We ran PET-OMAD-S calculations in UPET for 9 crystals of space group P6_3mc. The table shows the resulting density and volume per atom. The mean atomic mass follows directly from each formula.

<table>
<tr><th>crystal</th><th>density (g/cm³)</th><th>mean atomic mass (u)</th><th>volume per atom (Å³)</th></tr>
<tr><td>Ti2V2AlN3</td><td>5.3</td><td>33</td><td>10.473</td></tr>
<tr><td>Ti2AlMoC2</td><td>5.5</td><td>40</td><td>12.136</td></tr>
<tr><td>NbSiC2</td><td>4.9</td><td>36</td><td>12.214</td></tr>
<tr><td>TiNbAlC</td><td>5.4</td><td>45</td><td>13.909</td></tr>
<tr><td>SiPbC2</td><td>7.7</td><td>65</td><td>14.000</td></tr>
<tr><td>YAuGe</td><td>9.8</td><td>120</td><td>20.247</td></tr>
<tr><td>LiLaGe</td><td>5.4</td><td>73</td><td>22.421</td></tr>
<tr><td>Na2LiSb</td><td>2.8</td><td>44</td><td>25.761</td></tr>
<tr><td>HgPbTe2</td><td>6.9</td><td>166</td><td>39.948</td></tr>
</table>

Of all entries, YAuGe has the highest density, 9.8 g/cm³. Na2LiSb has the lowest one, 2.8 g/cm³. On the whole, the mean atomic mass is higher in crystals whose density is higher. An example against the trend: Ti2V2AlN3 has a density of 5.3 g/cm³, Na2LiSb one of 2.8 g/cm³. The mean atomic mass of Ti2V2AlN3 is 33 u, which is lower than 44 u for Na2LiSb. The atoms of Na2LiSb are heavier than those of Ti2V2AlN3. Even so, Na2LiSb is less dense. Each atom of Na2LiSb takes up 25.761 Å³, while each atom of Ti2V2AlN3 takes up 10.473 Å³. The larger volume per atom fully accounts for the lower density.